The change in volume per atom and distance to the site's neighbours in the following table were computed in VASP with PBE, for 14 point defects in crystals that contain aluminium.

```
crystal      crystal structure                      defect  change in volume (%)  mean distance to neighbours (Å)
AlN                   wurtzite  Si-doped, cell of 48 atoms                 0.163                            1.795
TaNbAl6                   C2/m                    8.33% Ge                 0.202                            2.834
Al3Ga3SbAs5               P3m1                    11.1% Si                 0.068                            2.439
InAlSb2                    R3m                      25% Si                 0.461                            2.735
Al5GaP6                     Cm  Sn-doped, cell of 36 atoms                 2.177                            2.611
Al8P3N5                   P3m1                    4.17% Pb                 1.730                            2.587
AlGa5N6                   P31m                     5.56% C                 0.746                            1.971
AlW2Si3                   P4mm  Ge-doped, cell of 24 atoms                 0.708                            2.705
AlGa3InAs5                 R3m  Cd-doped, cell of 30 atoms                 1.093                            2.631
AlIn5N6                   P3m1   S-doped, cell of 48 atoms                 2.614                            2.483
Al5GaN6                   P3m1                     5.56% C                 1.059                            1.971
Sr3AlAs3                  Cmce  Hg-doped, cell of 28 atoms                 1.462                            2.723
MgAl2C2                  P-3m1  Li-doped, cell of 45 atoms                -0.198                            2.642
K2LiAlH6                  R-3m  Cd-doped, cell of 40 atoms                 5.184                            2.233
```

Knowing the change in volume per atom of one of these crystals doesn't tell you much about its distance to the site's neighbours. The change in volume per atom ranges from -0.198 % for Li-doped MgAl2C2 to 5.184 % for Cd-doped K2LiAlH6.